Crystals that contain tellurium: calculated density, transverse speed of sound and elastic constant C12

The table lists the density, transverse speed of sound and elastic constant C12 of 12 crystals that contain tellurium, calculated with MACE-MPA-0 in MACE.

```
crystal,structure,density (g/cm³),transverse speed of sound (km/s),C12 (GPa)
Sr2ZnTeO6,Fm-3m,5.859,3.23,88.9
SrPtTeO6,P312,6.300,2.55,86.8
ZrSnTe,P4/nmm,7.645,2.53,79.0
YBiTeO2,I4mm,7.513,2.03,53.1
Pt3SnTe8,P-3m1,8.829,1.68,44.5
Sn3Te2S,I4/mmm,5.894,1.83,42.4
Sn5Te4Se,I4/mmm,6.191,1.80,41.1
Mg4TeS3,P3m1,2.571,2.44,36.5
PtSn3Te8,P-3m1,7.295,1.03,33.0
Cd6TeSe4S,P3m1,5.190,1.61,32.8
Sn4Te3S5,R3m,5.042,1.75,22.2
RbGaTe2,P6_3/mmc,5.192,1.63,21.9
```

Where the transverse speed of sound is higher, the elastic constant C12 is usually higher too, although the relation is not strict. Mg4TeS3 does not follow this pattern: its transverse speed of sound is higher than that of Pt3SnTe8 (2.44 km/s against 1.68 km/s), yet its elastic constant C12 is lower (36.5 GPa against 44.5 GPa).

Another exception is Sn4Te3S5, whose transverse speed of sound of 1.75 km/s is higher than the 1.03 km/s of PtSn3Te8, while its elastic constant C12 of 22.2 GPa is nonetheless lower than that of PtSn3Te8, which is 33.0 GPa. The highest transverse speed of sound here belongs to Sr2ZnTeO6 (3.23 km/s), and the lowest to PtSn3Te8 (1.03 km/s). Splitting the table, the 3 crystals that contain oxygen give a mean transverse speed of sound of 2.60 km/s, while the others give 1.81 km/s.